For 8 crystals that contain scandium, the band gaps given here were calculated with WC, using SIESTA 5.4.2. All structures used here had first been relaxed with r2SCAN. The mean atomic mass is not a result of the calculations but follows directly from the formula.

```json
[
  {"crystal": "Sc2PbB2O7", "structure": "R32", "mean atomic mass (u)": 35.89, "band gap (eV)": 4.050},
  {"crystal": "ScNb2AlO8", "structure": "C222", "mean atomic mass (u)": 32.15, "band gap (eV)": 1.798},
  {"crystal": "ScGaN2", "structure": "C2/m", "mean atomic mass (u)": 35.67, "band gap (eV)": 1.106},
  {"crystal": "YScGaN3", "structure": "Imm2", "mean atomic mass (u)": 40.93, "band gap (eV)": 0.820},
  {"crystal": "YScAlN3", "structure": "P3m1", "mean atomic mass (u)": 33.81, "band gap (eV)": 0.230},
  {"crystal": "Y3Sc2InP6", "structure": "P3m1", "mean atomic mass (u)": 54.77, "band gap (eV)": 0.000},
  {"crystal": "Y3Sc2InSb6", "structure": "P3m1", "mean atomic mass (u)": 100.17, "band gap (eV)": 0.000},
  {"crystal": "LaScAlN3", "structure": "P3m1", "mean atomic mass (u)": 42.14, "band gap (eV)": 0.000}
]
```

Although their mean atomic masses are close (35.89 u for Sc2PbB2O7, 35.67 u for ScGaN2), the band gaps of Sc2PbB2O7 and ScGaN2 differ clearly: 4.050 eV against 1.106 eV. As a rule, though with some exceptions, the crystals with the higher mean atomic masses have the smaller band gaps. Sc2PbB2O7 goes against this trend. Its mean atomic mass is higher than that of YScAlN3, 35.89 u against 33.81 u. Yet its band gap is larger, 4.050 eV against 0.230 eV. The 4 crystals that contain yttrium have a mean band gap of 0.263 eV, and the others one of 1.738 eV.